The following table holds calculated Fermi velocity and electron–phonon coupling constant for 11 crystals of three elements. The unnamed code was used with r2SCAN for all of them.

```
crystal            mean Fermi velocity (×10⁵ m/s)  electron–phonon coupling λ
TiTaRe2 (P4mm)                                5.6                       0.294
Al2CuRh (Heusler)                             8.9                       0.506
V2GaC (R3m)                                   3.3                       0.295
ZrVC (R3m)                                    3.2                       0.604
Hf2CN (R-3m)                                  9.4                       0.464
NbAlC2 (R-3m)                                 7.3                       0.781
Nb2GaC (R-3m)                                 5.0                       0.785
Rh2WMo (P4/mmm)                               7.4                       0.364
TaNbSi (P3m1)                                 5.3                       0.439
InAuPd2 (P4/mmm)                              6.4                       0.142
PdPtGe (I-4m2)                               10.0                       0.252
```

PdPtGe has the highest Fermi velocity, with 10.0 ×10⁵ m/s. ZrVC has the lowest, with 3.2 ×10⁵ m/s. Compare the electron–phonon coupling constant with the Fermi velocity. No clear pattern appears.